### Calculated outward shift of the neighbours, maximum shift of a host atom and defect formation energy of point defects in crystals that contain aluminium

This table holds calculated outward shift of the neighbours, maximum shift of a host atom and defect formation energy for 14 point defects in crystals that contain aluminium. I ran the calculations in UPET 0.3.1 at the PET-OMat-S+D3(BJ) level.

```
crystal,crystal structure,defect,mean outward shift of neighbours (Å),max. shift of a host atom (Å),defect formation energy (eV)
AlInCdO4,Imma,"Al vacancy, cell of 27 atoms",0.32,0.38,11.3
Al5GaN6,P3m1,"Al vacancy (site 1 of 5), cell of 47 atoms",0.19,0.20,9.0
GaAlN2,P-4m2,"Ga vacancy, cell of 31 atoms",0.15,0.15,7.8
GaAlP2,P3m1,"Al vacancy, cell of 35 atoms",-0.18,0.23,5.1
Al4SeS3,P3m1,"S vacancy (site 2 of 3), cell of 31 atoms",-0.16,0.17,3.9
Sc4AlN5,C2/m,"N vacancy (next to 1 Al and 5 Sc), cell of 29 atoms",0.07,0.13,3.8
Al4SbAs2P,Pmm2,"P vacancy, cell of 31 atoms",-0.20,0.41,3.8
AlGa7Se5S3,P3m1,"S vacancy (site 2 of 3), cell of 47 atoms",-0.26,0.26,3.2
AlGa2As3,P3m1,"As vacancy (next to 4 Ga), cell of 23 atoms",-0.21,0.62,3.0
AlGaInP3,Cm,"P vacancy (next to 1 Al, 1 Ga and 2 In), cell of 35 atoms",-0.13,0.43,2.5
Al8Se5S3,P3m1,"Al vacancy (site 3 of 8), cell of 47 atoms",-0.68,1.16,2.5
LuScAlInO6,R3,"Al-on-Sc antisite, cell of 40 atoms",-0.13,0.16,2.0
Al2TeSe,R3m,"Al vacancy (next to 1 Al and 3 Te), cell of 51 atoms",-0.71,1.28,1.5
Al4TeSeS2,P3m1,"S-on-Te antisite, cell of 72 atoms",-0.12,0.13,-1.8
```

As a rule, the outward shift of the neighbours falls as the maximum shift of a host atom rises in this table, though not in every case. I note the Al vacancy in AlInCdO4 and the Al-on-Sc antisite in LuScAlInO6 as one departure from the rule. The maximum shift of a host atom of the Al vacancy in AlInCdO4 (0.38 Å) is larger than that of the Al-on-Sc antisite in LuScAlInO6 (0.16 Å), and still its outward shift of the neighbours, 0.32 Å, is larger than −0.13 Å. Compared with the S-on-Te antisite in Al4TeSeS2, the Al vacancy in Al5GaN6 is also out of line. Its maximum shift of a host atom is larger (0.20 Å against 0.13 Å), whereas its outward shift of the neighbours is larger (0.19 Å against −0.12 Å). The defects carry no charge, and each energy assumes that atoms are exchanged with the pure elements.